### Calculated mean nearest-neighbour distance, band gap and density of crystals of space group P3m1

For 11 crystals of space group P3m1, the mean nearest-neighbour distance, band gap and density listed here come from calculations with PW91, carried out in GPAW. The mean atomic mass does not come from the calculations at all but simply from the composition in the formula.

| crystal | mean nearest-neighbour distance (Å) | mean atomic mass (u) | band gap (eV) | density (g/cm³) |
|---|---|---|---|---|
| AlBPN | 1.777 | 20.7 | 1.3 | 2.951 |
| NbSiC2 | 1.973 | 36.3 | 0.0 | 4.860 |
| ScGaN2 | 2.020 | 35.7 | 2.0 | 4.463 |
| YScO3 | 2.164 | 36.4 | 3.6 | 4.851 |
| HfNbCN | 2.238 | 74.4 | 0.0 | 10.714 |
| GaAlP2 | 2.388 | 39.7 | 1.5 | 3.128 |
| ZnCd3S4 | 2.480 | 66.4 | 1.2 | 4.522 |
| GaInAsP | 2.511 | 72.6 | 0.0 | 4.803 |
| ZnCd3Se4 | 2.600 | 89.8 | 0.5 | 5.333 |
| In2AsP | 2.604 | 83.9 | 0.0 | 5.008 |
| GaInSb2 | 2.735 | 107.0 | 0.0 | 5.407 |

There is a general trend linking the two properties. Crystals whose band gap is larger mostly have a density that is lower. Not every crystal follows suit. Although YScO3 exceeds AlBPN in band gap, with 3.6 eV against 1.3 eV, its density of 4.851 g/cm³ is higher than that of AlBPN, which is 2.951 g/cm³.

The same kind of departure appears for ZnCd3Se4 and GaInAsP. Here ZnCd3Se4 is the crystal with the larger band gap, at 0.5 eV rather than 0.0 eV, but its density, 5.333 g/cm³, is higher than the 4.803 g/cm³ of GaInAsP. The 3 crystals in the table that contain indium have a mean band gap of 0.0 eV, compared with 1.3 eV for the rest.

Because PW91 usually overestimates volumes slightly, the densities it gives are slightly lower than measured.